## Computed effective hole masses of crystals of space group P2_1/c

I ran PBEsol calculations in GPAW for 7 crystals of space group P2_1/c, and the table gives their effective hole masses. The mean atomic mass is fixed by the formula of each crystal, so it is not an output of the calculations.

```
crystal,hole mass (mₑ),mean atomic mass (u)
GeSnO4,1.44,42.56
CaMgTe4,0.51,95.80
La2Se2O,0.72,90.35
SrMgO4,2.53,29.32
SrGa2As2,0.55,75.38
LaCuS2,0.45,66.64
SiAs2O7,2.35,28.99
```

Crystals with a higher mean atomic mass mostly have a smaller effective hole mass. An exception to this is La2Se2O. Its mean atomic mass (90.35 u) is higher than that of LaCuS2 (66.64 u), yet its effective hole mass (0.72 mₑ) is larger than the 0.45 mₑ of LaCuS2.

The mean effective hole mass is 1.76 mₑ for the 4 crystals that contain oxygen and 0.50 mₑ for all other crystals in the table. Of the crystals in the table, SrMgO4 has the largest effective hole mass, at 2.53 mₑ, and LaCuS2 has the smallest effective hole mass, at 0.45 mₑ.